## Calculated distance to the site's neighbours and substitution energy for gallium-doped crystals that contain sulfur

The table below lists 10 gallium-doped crystals that contain sulfur with their distance to the site's neighbours and substitution energy. All values were calculated with MACE-MPA-0 in MACE.

```
crystal      crystal structure                             defect  mean distance to neighbours (Å)  substitution energy (eV)
Zn5Se2S3                 I-4m2         Ga-doped, cell of 50 atoms                             2.33                       0.6
Zn4SeS3                  P-43m         Ga-doped, cell of 32 atoms                             2.37                       0.6
ZnCd3Se2S2                  Pm         Ga-doped, cell of 32 atoms                             2.42                       0.5
ZnCd3Te2S2                Cmm2         Ga-doped, cell of 32 atoms                             2.54                       0.4
Rb4Ni3Pd3S8                 C2         Ga-doped, cell of 36 atoms                             2.38                       0.3
Zn3Cd3Se2S4               P3m1         Ga-doped, cell of 36 atoms                             2.43                       0.1
InS                          –  Ga-doped, sheet, cell of 36 atoms                             2.46                      -0.1
Cu2HgSiS4               Pmn2_1         Ga-doped, cell of 32 atoms                             2.40                      -0.6
Cd3HgSeS3                  R3m         Ga-doped, cell of 32 atoms                             2.41                      -0.8
Cd3HgS4                   Amm2         Ga-doped, cell of 32 atoms                             2.34                      -1.0
```

For these crystals, the substitution energy and the distance to the site's neighbours appear to be unrelated. The mean substitution energy is -0.8 eV for the 3 crystals that contain mercury and 0.3 eV for all others. All defects here are neutral. Their energies refer to atoms exchanged with the pure elements.